Films with (0001) faces and their mean nearest-neighbour distance and surface energy

The table lists the mean nearest-neighbour distance and surface energy of 10 films with (0001) faces. All values were calculated with PET-MAD-S 1.6 in UPET.

| crystal | crystal structure | film | mean nearest-neighbour distance (Å) | surface energy (J/m²) |
|---|---|---|---|---|
| Ge(0001) | P6_3/mmc | 12.0 Å | 2.892 | 0.37 |
| Na3P(0001) | P6_3/mmc | 4.4 Å | 2.901 | 0.37 |
| WPb2(0001) | P6_222 | 5.0 Å | 2.773 | 0.44 |
| Ag(0001) | hcp | 4.8 Å | 2.902 | 0.90 |
| Mg3Au(0001) | P6_3/mmc | 17.0 Å | 2.742 | 0.95 |
| Al2Cu(0001) | CdI2 type | 12.4 Å | 2.582 | 1.02 |
| Pt2Si3(0001) | P6_3/mmc | 18.2 Å | 2.432 | 1.16 |
| Ti4Al3(0001) | P6_3/m | 9.0 Å | 2.721 | 1.80 |
| Ru(0001) | hcp | 4.3 Å | 2.530 | 2.66 |
| W2Mo5(0001) | R-3m | 12.7 Å | 2.625 | 3.33 |

In most cases, a higher surface energy comes with a smaller mean nearest-neighbour distance. An exception is W2Mo5(0001). Its surface energy of 3.33 J/m² is higher than the 1.16 J/m² of Pt2Si3(0001). Its mean nearest-neighbour distance of 2.625 Å is larger than the 2.432 Å of Pt2Si3(0001). Ag(0001) has the largest mean nearest-neighbour distance in the table, 2.902 Å. Pt2Si3(0001) has the smallest, 2.432 Å.